## Values of minimum direct gaps across crystals that contain silver

Below are calculated minimum direct gaps for 13 crystals that contain silver. The method throughout is r2SCAN, and the code is VASP. The atomic positions and cell shapes used here were obtained earlier with PBE. No calculation is needed for the mean atomic mass: it follows from the chemical formula.

```json
[
  {"crystal": "CsAgH4SO5", "structure": "Cm", "mean atomic mass (u)": 29.7, "minimum direct gap (eV)": 3.766},
  {"crystal": "RbAgGeF6", "structure": "P3m1", "mean atomic mass (u)": 42.2, "minimum direct gap (eV)": 3.486},
  {"crystal": "Li2AgBr3", "structure": "C2/m", "mean atomic mass (u)": 60.2, "minimum direct gap (eV)": 3.452},
  {"crystal": "AlAgO2", "structure": "R-3m", "mean atomic mass (u)": 41.7, "minimum direct gap (eV)": 3.380},
  {"crystal": "K3Cr2AgO8", "structure": "P-3m1", "mean atomic mass (u)": 32.7, "minimum direct gap (eV)": 2.428},
  {"crystal": "AgReS4", "structure": "Fd-3m", "mean atomic mass (u)": 70.4, "minimum direct gap (eV)": 1.445},
  {"crystal": "Rb5AgSe3", "structure": "P-62m", "mean atomic mass (u)": 85.8, "minimum direct gap (eV)": 1.302},
  {"crystal": "AlAgMo2O8", "structure": "P2", "mean atomic mass (u)": 37.9, "minimum direct gap (eV)": 1.212},
  {"crystal": "Ag6TeSBr2", "structure": "C2", "mean atomic mass (u)": 96.7, "minimum direct gap (eV)": 0.808},
  {"crystal": "BaAg2SnSe4", "structure": "I222", "mean atomic mass (u)": 98.5, "minimum direct gap (eV)": 0.660},
  {"crystal": "Rb3K3Ag2O2", "structure": "Pmmm", "mean atomic mass (u)": 62.1, "minimum direct gap (eV)": 0.362},
  {"crystal": "LaAgSO", "structure": "P3m1", "mean atomic mass (u)": 73.7, "minimum direct gap (eV)": 0.319},
  {"crystal": "Ag2O", "structure": "Pn-3m", "mean atomic mass (u)": 77.2, "minimum direct gap (eV)": 0.190}
]
```

- The minimum direct gap and the mean atomic mass mostly move in opposite directions here, with a few crystals out of step.
- An exception to watch for is Rb5AgSe3. Its minimum direct gap of 1.302 eV is above the 0.362 eV of Rb3K3Ag2O2, and still its mean atomic mass (85.8 u) is higher than that of Rb3K3Ag2O2 (62.1 u).
- The largest minimum direct gap belongs to CsAgH4SO5, with 3.766 eV, and the smallest minimum direct gap to Ag2O, with 0.190 eV.